Calculated values (PBE+D3(BJ), GPAW) of the ionisation energy, layer spacing, electron affinity and band gap for 9 sheets that contain oxygen follow.

\begin{tabular}{lrrrrr}
\hline
crystal & form & ionisation energy (eV) & layer spacing (Å) & electron affinity (eV) & band gap (eV) \\
\hline
MgH2O2 & 5 layers & 4.47 & 4.5981 & 1.04 & 3.433 \\
SnO & 5 layers & 4.15 & 4.7702 & 4.02 & 0.158 \\
PtO2 & turned 180°, O over O & 6.90 & 4.8581 & 5.35 & 1.546 \\
ZrV2H2O6 & 2 layers & 7.83 & 5.6663 & 5.16 & 2.669 \\
Ge2CO2 & 4 layers & 7.57 & 6.2296 & 6.09 & 1.470 \\
Si2CO2 & 3 layers & 7.21 & 6.2475 & 4.53 & 2.680 \\
BiClO & 2 layers & 7.44 & 7.4490 & 4.79 & 2.652 \\
SbBrO & 2 layers & 6.61 & 8.2493 & 5.01 & 1.605 \\
YIO & 2 layers & 6.24 & 9.1397 & 2.76 & 3.485 \\
\hline
\end{tabular}

Of all entries, ZrV2H2O6 has the highest ionisation energy, at 7.83 eV, and SnO the lowest, at 4.15 eV. Ionisation energy and electron affinity tend to rise together in this table. An exception: Si2CO2, with ionisation energy 7.21 eV, has an electron affinity of 4.53 eV, while SbBrO, with ionisation energy 6.61 eV, has 5.01 eV. So Si2CO2 has the higher ionisation energy, but its electron affinity is smaller.